**Table of minimum direct gap, ionisation energy and electron affinity for single layers**

The table below lists the minimum direct gap, ionisation energy and electron affinity of 10 single layers, all calculated with LDA in SIESTA. Structures: relaxed earlier with rVV10, then used as they were.

```
crystal,minimum direct gap (eV),ionisation energy (eV),electron affinity (eV)
PbAs2Te2Se2,0.98,5.253,4.63
In2SiS3,2.28,5.147,2.88
Ge2SeS,1.40,5.024,3.62
MoS2,1.63,6.180,4.63
SnSe,1.03,4.773,3.76
GeSnSb4Se8,0.82,5.592,5.15
SnS2,1.60,6.912,5.58
WMoTe4,1.01,5.111,4.10
Sc2Ge2Se5,1.09,6.265,5.21
Bi4Se3S3,1.09,5.652,4.67
```

Minimum direct gap and ionisation energy don't follow each other in any obvious way here. The largest minimum direct gap belongs to In2SiS3 (2.28 eV), the smallest to GeSnSb4Se8 (0.82 eV).